### Density and volume per atom of crystals of space group R-3m that contain nickel, computed values

The density and volume per atom of the 10 crystals of space group R-3m that contain nickel in the following table are calculated values, obtained with MACE-MPA-0 as implemented in MACE. The mean atomic mass listed in the table is not a result of the calculations but follows directly from the chemical formula.

```
crystal	density (g/cm³)	volume per atom (Å³)	mean atomic mass (u)
MgNi4O8	4.78	10.4	30
MgNiO2	4.93	9.7	29
TiNi	6.47	13.7	53
GdMg2Ni9	7.59	13.4	61
Fe4Ni	7.95	11.8	56
Ta2Al3Ni	9.38	14.8	84
Ni3Ag2	9.41	13.8	78
NiAg	9.52	14.5	83
NiAuO2	10.04	11.9	72
NiPt	15.49	13.6	127
```

The volume per atom and the mean atomic mass tend to rise together: where the volume per atom is larger, the mean atomic mass is mostly higher too. The tendency does not hold for every pair. TiNi has the larger volume per atom (13.7 Å³ against 11.9 Å³ for NiAuO2), yet its mean atomic mass of 53 u is lower than that of NiAuO2, at 72 u. Among the entries, Ta2Al3Ni has the largest volume per atom at 14.8 Å³, while MgNiO2 has the smallest, at 9.7 Å³. Among the 3 crystals that contain oxygen, the volume per atom averages 10.7 Å³, whereas the others give a mean of 13.7 Å³. Similar volumes per atom, 13.8 Å³ for Ni3Ag2 and 13.6 Å³ for NiPt, go here with distinctly different mean atomic masses, 78 u and 127 u.